# Crystals of space group Pm that contain nitrogen and their band gaps

The table below holds 9 crystals of space group Pm that contain nitrogen. Its columns give the band gaps. The values come from calculations with PBE in GPAW. Unlike the other columns, the mean atomic mass is not computed. It is taken from the formula. Not every crystal in this list is known to be makeable. Calculations of this kind do not settle that. A few exist only on paper.

```
crystal,mean atomic mass (u),band gap (eV)
YAl3N4,28.23,2.210
Zr3Si2GeN8,36.75,2.033
HfSi2N4,41.53,2.398
SiGePbN4,51.99,0.486
HfGe2N4,54.25,1.189
MgPdPt2N3F3,61.99,0.000
Hf2GeSn3N8,64.13,0.735
HfSn2N4,67.42,0.647
Ta3Nb3C2N4,75.13,0.000
```

The band gap and the mean atomic mass tend to move in opposite directions. A larger band gap mostly comes with a lower mean atomic mass. Hf2GeSn3N8 and SiGePbN4 do not fit the tendency. Hf2GeSn3N8 has a larger band gap (0.735 eV, against 0.486 eV for SiGePbN4). Its mean atomic mass is higher all the same (64.13 u, against 51.99 u).

HfSn2N4 and MgPdPt2N3F3 give another counterexample. Here HfSn2N4 has a larger band gap than MgPdPt2N3F3, at 0.647 eV versus 0.000 eV. But the mean atomic mass of HfSn2N4 is higher, at 67.42 u versus 61.99 u. Consider the 3 crystals that contain silicon. Their band gap averages 1.639 eV. For all other crystals, the average is 0.797 eV. The series HfSi2N4 2.398 eV, HfGe2N4 1.189 eV, HfSn2N4 0.647 eV replaces one element by the next one down its group. The band gap goes down every time.